The values in the table were not taken from experiment but calculated with PBEsol in GPAW 26.7.0: they gave the surface energy and work function of 18 films with (010) faces.

| crystal | crystal structure | film | surface energy (J/m²) | work function (eV) |
|---|---|---|---|---|
| W3Mo(010) | P2_1/m | 6.7 Å | 3.552 | 4.94 |
| NbWO4(010) | Cmmm | 10.6 Å | 1.336 | 4.65 |
| BaScGa8(010) | C2/m | 4.6 Å | 0.716 | 3.85 |
| NbSn2(010) | Fddd | 9.8 Å | 1.321 | 3.99 |
| HfGe2(010) | Cmcm | 14.7 Å | 1.409 | 4.29 |
| In2Sn(010) | C2/m | 8.4 Å | 0.518 | 3.97 |
| NbMnP(010) | Pnma | 5.4 Å | 2.932 | 4.44 |
| AlBP2(010) | Cm | 8.3 Å | 0.849 | 5.05 |
| YScIn2N4(010) | Cm | 5.0 Å | 2.225 | 4.10 |
| AlCu(010) | P2_1/m | 4.1 Å | 1.554 | 4.31 |
| HfTiGe2(010) | P2_1/m | 9.5 Å | 1.715 | 3.77 |
| Hf4ZnSn(010) | C2/m | 3.6 Å | 1.916 | 3.67 |
| CoSbS(010) | Pmn2_1 | 9.6 Å | 1.538 | 4.31 |
| VRuO4(010) | P2_1/c | 9.5 Å | 0.973 | 5.44 |
| Al2InSbAs2(010) | Imm2 | 6.4 Å | 0.690 | 4.85 |
| WMo3(010) | Cmmm | 6.7 Å | 3.287 | 4.84 |
| Ca2GaAg(010) | Amm2 | 8.2 Å | 0.766 | 3.13 |
| InSe(010) | Pnnm | 5.5 Å | 0.448 | 4.60 |

The surface energy was highest for W3Mo(010) and lowest for InSe(010), with values of 3.552 J/m² and 0.448 J/m². Knowing the work function of a crystal in this set did not tell us much about its surface energy. For the 3 entries that contain tungsten, the mean surface energy came to 2.725 J/m², whereas the other entries gave 1.305 J/m². Nearly equal work functions did not mean similar surface energies: Al2InSbAs2(010) and WMo3(010), at 4.85 eV and 4.84 eV, had surface energies of 0.690 J/m² and 3.287 J/m².